**Crystals of space group C2/c compared by volume per atom and density**

For 7 crystals of space group C2/c, the table gives the volume per atom and density as calculated with r2SCAN in the unnamed code. Unlike the other columns, the mean atomic mass is not a calculated result but follows from the formula.

\begin{tabular}{lrrr}
\hline
crystal & volume per atom (Å³) & mean atomic mass (u) & density (g/cm³) \\
\hline
C & 9.2 & 12.0 & 2.2 \\
V2O5 & 10.2 & 26.0 & 4.2 \\
P3N5 & 12.3 & 20.4 & 2.7 \\
F & 14.2 & 19.0 & 2.2 \\
Nb & 18.4 & 92.9 & 8.4 \\
Tl & 30.1 & 204.4 & 11.3 \\
K & 78.1 & 39.1 & 0.8 \\
\hline
\end{tabular}

Crystals with a larger volume per atom mostly have a higher mean atomic mass as well. F and V2O5 break the tendency. The volume per atom is larger for F (14.2 Å³, against 10.2 Å³), while the mean atomic mass is lower for F (19.0 u, against 26.0 u). Of all entries, K shows the largest volume per atom (78.1 Å³), while C shows the smallest volume per atom (9.2 Å³).